I calculated the Young's modulus, mean nearest-neighbour distance and elastic constant C44 of 14 crystals of space group R3m with SevenNet-l3i5, using SevenNet 0.13.0, and the values are collected in the table below.

| crystal | Young's modulus (GPa) | mean nearest-neighbour distance (Å) | C44 (GPa) |
|---|---|---|---|
| Ta2Co9Mo | 185.8 | 2.480 | 58.4 |
| Ti3NbCo8 | 169.6 | 2.483 | 56.2 |
| Al2Cu2Pt | 131.1 | 2.564 | 48.8 |
| NbSiC2 | 179.7 | 1.969 | 40.6 |
| MgZnO2 | 114.0 | 1.995 | 36.1 |
| Al3Ga2Sb2P3 | 81.0 | 2.441 | 29.6 |
| Ga5As4P | 80.5 | 2.451 | 27.8 |
| BeGeAs2 | 77.7 | 2.320 | 26.1 |
| In5As2P3 | 71.1 | 2.598 | 25.4 |
| MgZn4S5 | 70.6 | 2.366 | 22.4 |
| BaSrNF | 65.5 | 2.695 | 21.7 |
| Zn3Cd2Te2S3 | 43.4 | 2.481 | 15.1 |
| MgRuN2 | 63.8 | 1.931 | 14.5 |
| Li3SbTe3S | 13.5 | 2.549 | 6.9 |

Of all the crystals here, BaSrNF has the largest mean nearest-neighbour distance, 2.695 Å, and MgRuN2 the smallest mean nearest-neighbour distance, 1.931 Å. In this table, Young's modulus does not follow mean nearest-neighbour distance in any consistent direction.